# Data set on crystals of three elements, with elastic constant C12, Young's modulus, elastic constant C11 and minimum optical phonon frequency

For 15 crystals of three elements, elastic constant C12, Young's modulus, elastic constant C11 and minimum optical phonon frequency were calculated with PET-OMAD-S in UPET 0.3.1 and are given in the table.

| crystal | structure | C12 (GPa) | Young's modulus (GPa) | C11 (GPa) | min. optical phonon at Γ (cm⁻¹) |
|---|---|---|---|---|---|
| Hf3Si3N8 | R-3m | 145.14 | 364.16 | 448.25 | -36.9 |
| Sc4InN5 | R-3m | 105.95 | 318.54 | 395.69 | 99.6 |
| Re3P2S3 | P-62m | 194.63 | 182.39 | 327.38 | 74.2 |
| InB2N3 | P3m1 | 148.67 | 292.26 | 323.07 | 149.3 |
| WGeC2 | P3m1 | 141.77 | 183.68 | 304.87 | 84.1 |
| Al6PN5 | P31m | 120.73 | 233.60 | 300.26 | 198.7 |
| LiAlC | P6_3/mmc | 146.60 | 116.62 | 265.59 | -89.0 |
| TaNb2P3 | P-3m1 | 133.20 | 138.31 | 240.70 | -71.4 |
| Ga2In3N5 | R3m | 97.53 | 164.09 | 237.53 | 54.8 |
| LaScP | I4/mmm | -4.24 | 102.58 | 168.55 | 108.7 |
| TiZnAg2 | Heusler | 112.79 | 89.30 | 129.63 | 118.2 |
| Si5Ge4Sn3 | P3m1 | 43.54 | 81.38 | 108.02 | 25.6 |
| NaLaS2 | R-3m | 52.38 | 54.55 | 97.70 | 96.0 |
| Na2Cd3Te4 | P-43m | 23.21 | 20.72 | 39.60 | 36.0 |
| K4BeP2 | R-3m | 12.11 | 16.48 | 31.94 | 48.5 |

The highest elastic constant C12 was found for Re3P2S3, at 194.63 GPa. The lowest elastic constant C12 was that of LaScP, at -4.24 GPa. A tendency showed between elastic constant C11 and elastic constant C12: the two mostly rose together. Against this tendency, Sc4InN5 had a higher elastic constant C11 than LiAlC (395.69 GPa and 265.59 GPa) but a lower elastic constant C12 (105.95 GPa and 146.60 GPa).

Phonon frequencies below zero in this table were imaginary frequencies written with a minus sign. They indicated that the structure, in the form computed, was not stable.